Here are 11 films with (11-20) faces with their minimum direct gap, ionisation energy and electron affinity. Every value comes from a PBE calculation in GPAW.

```
crystal            crystal structure             film  minimum direct gap (eV)  ionisation energy (eV)  electron affinity (eV)
AlBAs2(11-20)                    R3m            7.4 Å                     1.01                     5.1                   4.388
SrGaSiH(11-20)                  P3m1            4.2 Å                     1.13                     3.9                   3.175
Al2AsP(11-20)                   P3m1            9.9 Å                     1.84                     5.6                   3.890
GaAgSbCl(11-20)                  R3m            6.5 Å                     1.21                     5.3                   4.143
Ge2SnTeSe2(11-20)               P3m1            4.2 Å                     1.18                     4.9                   3.884
Al2BiAs(11-20)                  P3m1           12.8 Å                     0.72                     4.4                   3.776
Al3As2P(11-20)                  P3m1            8.0 Å                     1.42                     5.5                   4.249
SrGa2H2(11-20)                 P-3m1            4.4 Å                     0.43                     3.5                   3.164
SiSn(11-20)                     P3m1  4.3 Å, H-capped                     1.88                     5.0                   3.232
MgCd2Te3(11-20)                 P3m1            7.0 Å                     1.74                     5.4                   3.693
Ge3Sn(11-20)                    P3m1  6.3 Å, H-capped                     1.68                     5.0                   3.321
```

AlBAs2(11-20) has the largest electron affinity in the table, 4.388 eV, while SrGa2H2(11-20) has the smallest, 3.164 eV. Sort by ionisation energy and the electron affinity mostly climbs along, though a few crystals step out of line.

Al2AsP(11-20) breaks this: its ionisation energy is higher than that of AlBAs2(11-20), 5.6 eV against 5.1 eV, yet its electron affinity is smaller, 3.890 eV against 4.388 eV. The 4 crystals that contain aluminium have a mean electron affinity of 4.076 eV. For the others it is 3.516 eV.